The table lists 11 films that contain tellurium with their minimum direct gap, mean nearest-neighbour distance and electron affinity. All values were calculated with PBE in VASP 6.6.1.

| crystal | crystal structure | film | minimum direct gap (eV) | mean nearest-neighbour distance (Å) | electron affinity (eV) |
|---|---|---|---|---|---|
| Zn5TeSeS3(100) | Imm2 | 8.0 Å | 1.4 | 2.3592 | 3.78 |
| Pd2TeSe3(100) | P2_1 | 12.1 Å | 0.6 | 2.4472 | 4.28 |
| P2Te3(010) | Pnma | 5.8 Å | 0.5 | 2.5381 | 4.48 |
| ZnCdTeSe(11-20) | R3m | 6.6 Å | 1.5 | 2.5392 | 3.96 |
| GeSnTeSe(11-20) | R3m | 6.4 Å | 0.9 | 2.6654 | 4.17 |
| Cd2TeSe(110) | – | 9 Å, Se at the surface | 1.1 | 2.7032 | 4.37 |
| Sb4Te5Se(010) | C2/m | 4.2 Å | 1.4 | 2.7454 | 3.56 |
| AgInTe2(100) | P-42_1m | 11.0 Å | 0.5 | 2.7493 | 4.66 |
| Mg5Te3Se2(100) | C2/m | 18.3 Å | 1.1 | 2.7528 | 3.98 |
| MgTe(10-10) | – | 12 Å, Te at the surface | 2.4 | 2.7616 | 3.40 |
| GeTe(11-20) | R3m | 8.4 Å | 0.8 | 2.8113 | 4.06 |

On the whole, the electron affinity is smaller where the minimum direct gap is larger. This is a tendency, not a law. Cd2TeSe(110) is an exception. Its minimum direct gap is larger than that of GeTe(11-20) (1.1 eV against 0.8 eV). Yet its electron affinity, 4.37 eV, is larger than that of GeTe(11-20), 4.06 eV.